The table below holds the effective hole mass and minimum direct gap of 9 crystals that contain barium. All values were calculated with PBEsol in VASP 6.6.1.

```
crystal	structure	hole mass (mₑ)	minimum direct gap (eV)
Ba2MgGe2O7	P-42_1m	6.73	3.73
BaSc2Si2O8	P-3	5.71	4.67
BaNa2SiSe4	I-42m	0.96	2.17
Ba3Nb2SnO9	P6_3/mmc	0.92	1.93
Ba3Ta2PbO9	P6_3/mmc	0.88	3.04
BaSrLi2Br6	P4/mmm	0.72	3.37
Ba3Nb2PbO9	P-3m1	0.58	2.11
BaTeSe	Fmmm	0.40	0.99
Ba2VBiO6	I4/m	0.31	0.90
```

In the table, the largest minimum direct gap belongs to BaSc2Si2O8 (4.67 eV) and the smallest minimum direct gap to Ba2VBiO6 (0.90 eV). A larger effective hole mass mostly goes with a larger minimum direct gap. The tendency does not hold for BaNa2SiSe4 and BaSrLi2Br6: the effective hole mass of BaNa2SiSe4 is larger (0.96 mₑ against 0.72 mₑ), but its minimum direct gap, 2.17 eV, is smaller than that of BaSrLi2Br6, 3.37 eV.

Calculations of this kind do not show whether all of these crystals can be made, and some exist only on paper.